### Calculated density and mean nearest-neighbour distance for crystals that contain aluminium

This section reports calculated density and mean nearest-neighbour distance for 11 crystals that contain aluminium. All values come from PET-OMat-S calculations carried out in UPET.

\begin{tabular}{lrrr}
\hline
crystal & structure & density (g/cm³) & mean nearest-neighbour distance (Å) \\
\hline
La2Al2GaAs & Imm2 & 5.5 & 2.753 \\
Al6CoAu & P-6m2 & 5.4 & 2.485 \\
ScAlB4 & Pmmm & 3.5 & 1.975 \\
VAl2BiO6 & R3 & 6.4 & 1.955 \\
ScAlCdPt & F-43m & 8.7 & 2.861 \\
AlGaIn2Sb2As2 & P1 & 5.0 & 2.604 \\
AlInAsP & I2\_12\_12\_1 & 4.1 & 2.470 \\
Hf3Ta3Al6C10 & P-3m1 & 8.8 & 2.105 \\
Mn2AlP & P2\_1 & 5.7 & 2.295 \\
Sc4AlInOs2 & Pmmm & 7.7 & 2.845 \\
AlGa2As2P & Cm & 4.2 & 2.419 \\
\hline
\end{tabular}

Of the crystals listed, ScAlCdPt has the largest mean nearest-neighbour distance, at 2.861 Å, and VAl2BiO6 the smallest mean nearest-neighbour distance, at 1.955 Å. No clear relationship between the mean nearest-neighbour distance and the density emerges from this table. Although the mean nearest-neighbour distance of ScAlB4 (1.975 Å) is close to that of VAl2BiO6 (1.955 Å), their densities differ markedly: 3.5 g/cm³ against 6.4 g/cm³.